**Notes on net spin moment per atom and mean nearest-neighbour distance in crystals of three elements**

The table lists net spin moment per atom and mean nearest-neighbour distance for 10 crystals of three elements, all calculated with r2SCAN in VASP.

```
crystal	structure	net moment per atom (μB)	mean nearest-neighbour distance (Å)
CaNi2O4	I4_1/a	0.3	1.90
MnCdTe2	P-3m1	1.3	2.97
MnNi2O4	spinel	1.0	1.92
Mn2Ni5Pt	P4/mmm	1.4	2.52
CaVO3	Cmcm	0.2	1.89
Cr2NiO4	spinel	0.6	1.96
CsVBr3	P6_3/mmc	0.6	2.88
MnRhAs	P-62m	1.3	2.53
Be3CoO4	I-42m	0.4	1.70
MnFePd6	P4/mmm	1.2	2.72
```

The net spin moment per atom broadly follows the mean nearest-neighbour distance: a larger mean nearest-neighbour distance usually comes with a larger net spin moment per atom. Against the trend, CsVBr3 has a net spin moment per atom of 0.6 μB, smaller than the 1.4 μB of Mn2Ni5Pt, even though its mean nearest-neighbour distance of 2.88 Å is larger than the 2.52 Å of Mn2Ni5Pt. Matching mean nearest-neighbour distance does not mean matching net spin moment per atom here. CaNi2O4 (1.90 Å) has a net spin moment per atom of 0.3 μB, MnNi2O4 (1.92 Å) one of 1.0 μB. MnCdTe2 has the largest mean nearest-neighbour distance, at 2.97 Å. Be3CoO4 has the smallest, at 1.70 Å.